Films with (110) faces: calculated band gap, ionisation energy and surface energy

The table lists the band gap, ionisation energy and surface energy of 19 films with (110) faces, as calculated at the r2SCAN level with GPAW.

```
crystal        crystal structure    film  band gap (eV)  ionisation energy (eV)  surface energy (J/m²)
NbN(110)                  I4_1md   7.1 Å          0.216                   2.764                   2.96
TiCoBi(110)         half-Heusler   8.4 Å          0.385                   4.310                   1.53
SnPbTe2(110)              P4/mmm  12.7 Å          0.832                   4.322                   0.17
Al2InN3(110)              Cmc2_1   4.9 Å          1.325                   5.113                   2.12
GaAs(110)            zinc blende   8.0 Å          1.327                   5.248                   0.71
Cs2Te3(110)               Cmc2_1   6.9 Å          1.380                   4.106                   0.14
ZrSnS4(110)                 Imma  10.3 Å          1.383                   6.437                   0.39
ZnO(110)             zinc blende   9.7 Å          1.540                   6.067                   1.15
Cs2PtBr6(110)              Fm-3m  15.6 Å          1.557                   6.649                   0.12
LiMgAs(110)         half-Heusler  11.0 Å          1.874                   4.755                   0.75
Ba2YNbO6(110)              Fm-3m  11.9 Å          2.926                   5.397                   1.39
LaVO4(110)              I4_1/amd   7.9 Å          3.273                   7.383                   0.76
Li2Se(110)          antifluorite  12.8 Å          3.713                   5.496                   0.49
HfO2(110)               P4_2/mnm   6.9 Å          4.503                   7.803                   1.02
KCl(110)               rock salt   8.8 Å          5.151                   6.099                   0.30
RbNaF2(110)               P4/mmm   5.3 Å          5.170                   5.725                   0.10
Li3ICl2(110)              I4/mmm  13.7 Å          5.434                   6.528                   0.04
LiCl(110)              rock salt   3.6 Å          5.970                   7.333                   0.30
SiO2(110)                 C222_1   4.4 Å          6.476                   8.744                   0.64
```

The band gap ranges from 0.216 eV for NbN(110) to 6.476 eV for SiO2(110). A larger band gap is, in most cases, accompanied by a higher ionisation energy. Not every pair fits. For RbNaF2(110) the band gap is 5.170 eV and the ionisation energy is 5.725 eV. For Cs2PtBr6(110) they are 1.557 eV and 6.649 eV. The ionisation energy of RbNaF2(110) is lower, although its band gap is larger. A further exception is observed for Ba2YNbO6(110) and ZrSnS4(110): the band gap of Ba2YNbO6(110) is larger (2.926 eV against 1.383 eV), but its ionisation energy is lower than that of ZrSnS4(110) (5.397 eV against 6.437 eV).